Crystals of space group Cmmm that contain oxygen, calculated formation energy and mean nearest-neighbour distance

Below are calculated values of the formation energy and mean nearest-neighbour distance for 17 crystals of space group Cmmm that contain oxygen. The method throughout was PBEsol, run in SIESTA 5.4.2.

| crystal | formation energy (eV/atom) | mean nearest-neighbour distance (Å) |
|---|---|---|
| MgCd3O4 | -1.67 | 2.25 |
| MgZn3O4 | -1.97 | 2.11 |
| Zr2HfPb3O9 | -2.69 | 2.20 |
| YTaO4 | -3.30 | 2.02 |
| W2Se3O3 | -0.98 | 2.12 |
| BiPO4 | -1.39 | 1.83 |
| TaSbO5 | -1.75 | 1.91 |
| NbInO4 | -2.37 | 2.01 |
| La3AlFe2O9 | -2.88 | 2.05 |
| HfGeO4 | -2.57 | 1.95 |
| RuWO4 | -1.74 | 1.96 |
| HfNb2Pb3O9 | -2.40 | 2.19 |
| BiSbSeO2 | -0.99 | 2.47 |
| Ba2SrHf3O9 | -3.60 | 2.23 |
| MgZnO2 | -2.10 | 1.95 |
| TiVO4 | -2.96 | 1.92 |
| TaBiO4 | -2.24 | 2.04 |

The highest formation energy in the table belongs to W2Se3O3 (-0.98 eV/atom), and the lowest to Ba2SrHf3O9 (-3.60 eV/atom). Sorting by formation energy does not bring the mean nearest-neighbour distance into any recognisable order here. Of the crystals listed, 3 contain bismuth. Their mean formation energy is -1.54 eV/atom, whilst the others come to -2.36 eV/atom.